The values of volume per atom, density and band gap in this table are calculated, not measured. They come from r2SCAN runs in VASP for 16 crystals of space group Cm that contain selenium. The column of mean atomic mass comes from the formula, not from the calculations.

```json
[
  {"crystal": "CdHg3Te3Se", "volume per atom (Å³)": 33.9, "density (g/cm³)": 7.19, "mean atomic mass (u)": 147, "band gap (eV)": 0.0},
  {"crystal": "Bi3SbTe3Se3", "volume per atom (Å³)": 32.8, "density (g/cm³)": 6.94, "mean atomic mass (u)": 137, "band gap (eV)": 0.7},
  {"crystal": "Hg6Se5S", "volume per atom (Å³)": 29.1, "density (g/cm³)": 7.76, "mean atomic mass (u)": 136, "band gap (eV)": 0.0},
  {"crystal": "ZnCdHg4Te3Se3", "volume per atom (Å³)": 31.2, "density (g/cm³)": 7.08, "mean atomic mass (u)": 133, "band gap (eV)": 0.0},
  {"crystal": "GaIn3Te3Se", "volume per atom (Å³)": 28.0, "density (g/cm³)": 6.50, "mean atomic mass (u)": 109, "band gap (eV)": 0.0},
  {"crystal": "ZnIn2Te3Se", "volume per atom (Å³)": 32.8, "density (g/cm³)": 5.48, "mean atomic mass (u)": 108, "band gap (eV)": 1.0},
  {"crystal": "Ge2SnTe2Se", "volume per atom (Å³)": 28.3, "density (g/cm³)": 5.84, "mean atomic mass (u)": 100, "band gap (eV)": 0.5},
  {"crystal": "GeSnSb2Se5", "volume per atom (Å³)": 28.1, "density (g/cm³)": 5.45, "mean atomic mass (u)": 92, "band gap (eV)": 0.0},
  {"crystal": "Sn4Se5S3", "volume per atom (Å³)": 25.9, "density (g/cm³)": 5.16, "mean atomic mass (u)": 80, "band gap (eV)": 0.7},
  {"crystal": "ScAl2InSe6", "volume per atom (Å³)": 24.3, "density (g/cm³)": 4.70, "mean atomic mass (u)": 69, "band gap (eV)": 1.3},
  {"crystal": "Mg5Te3Se2", "volume per atom (Å³)": 30.5, "density (g/cm³)": 3.61, "mean atomic mass (u)": 66, "band gap (eV)": 2.8},
  {"crystal": "Hf2Ti2SeS7", "volume per atom (Å³)": 21.8, "density (g/cm³)": 4.81, "mean atomic mass (u)": 63, "band gap (eV)": 0.3},
  {"crystal": "Mg3ZnSe4", "volume per atom (Å³)": 25.3, "density (g/cm³)": 3.72, "mean atomic mass (u)": 57, "band gap (eV)": 2.7},
  {"crystal": "Mg3ZnSe3S", "volume per atom (Å³)": 24.4, "density (g/cm³)": 3.46, "mean atomic mass (u)": 51, "band gap (eV)": 2.8},
  {"crystal": "Mg3ZnSe2S2", "volume per atom (Å³)": 23.5, "density (g/cm³)": 3.18, "mean atomic mass (u)": 45, "band gap (eV)": 2.9},
  {"crystal": "Mg3ZnSeS3", "volume per atom (Å³)": 22.7, "density (g/cm³)": 2.87, "mean atomic mass (u)": 39, "band gap (eV)": 3.2}
]
```

The density tends to fall as the band gap rises. Some crystals do not follow this. Bi3SbTe3Se3 and GeSnSb2Se5 do not fit the tendency. The band gap is 0.7 eV for Bi3SbTe3Se3 and 0.0 eV for GeSnSb2Se5. The density is 6.94 g/cm³ for Bi3SbTe3Se3 and 5.45 g/cm³ for GeSnSb2Se5, so the density of Bi3SbTe3Se3 is higher.